Density and width of the top valence band across crystals of two elements

The table holds calculated density and width of the top valence band for 17 crystals of two elements. All runs used PBEsol in the unnamed code.

<table>
<tr><th>crystal</th><th>structure</th><th>density (g/cm³)</th><th>top valence band width (eV)</th></tr>
<tr><td>GaAs</td><td>Pm-3n</td><td>4.2</td><td>1.66</td></tr>
<tr><td>KCl</td><td>CsCl type</td><td>2.4</td><td>1.54</td></tr>
<tr><td>Ga2S3</td><td>Cc</td><td>3.7</td><td>0.72</td></tr>
<tr><td>LiF</td><td>zinc blende</td><td>2.1</td><td>0.80</td></tr>
<tr><td>FeSi</td><td>P2_13</td><td>6.5</td><td>0.70</td></tr>
<tr><td>GeF4</td><td>I-43m</td><td>2.8</td><td>0.39</td></tr>
<tr><td>LuCl3</td><td>R-3c</td><td>4.4</td><td>0.35</td></tr>
<tr><td>SnBr2</td><td>fluorite</td><td>5.0</td><td>1.51</td></tr>
<tr><td>SiC</td><td>Pnma</td><td>2.8</td><td>2.13</td></tr>
<tr><td>MgH2</td><td>Pbcn</td><td>1.5</td><td>2.49</td></tr>
<tr><td>KH</td><td>NiAs type</td><td>1.5</td><td>1.35</td></tr>
<tr><td>BeS</td><td>zinc blende</td><td>2.4</td><td>3.44</td></tr>
<tr><td>RbBr</td><td>rock salt</td><td>3.4</td><td>0.37</td></tr>
<tr><td>AgCl</td><td>CsCl type</td><td>6.4</td><td>1.83</td></tr>
<tr><td>Li2Se</td><td>antifluorite</td><td>2.9</td><td>1.86</td></tr>
<tr><td>CdSe</td><td>zinc blende</td><td>5.7</td><td>2.25</td></tr>
<tr><td>CaF2</td><td>Pmc2_1</td><td>3.1</td><td>0.67</td></tr>
</table>

In this table, the density and the width of the top valence band show no clear relation. For the 3 entries that contain fluorine, the mean width of the top valence band comes to 0.62 eV. For the others it is 1.59 eV. Of all entries, BeS shows the largest width of the top valence band, 3.44 eV. At the other end is LuCl3, with 0.35 eV.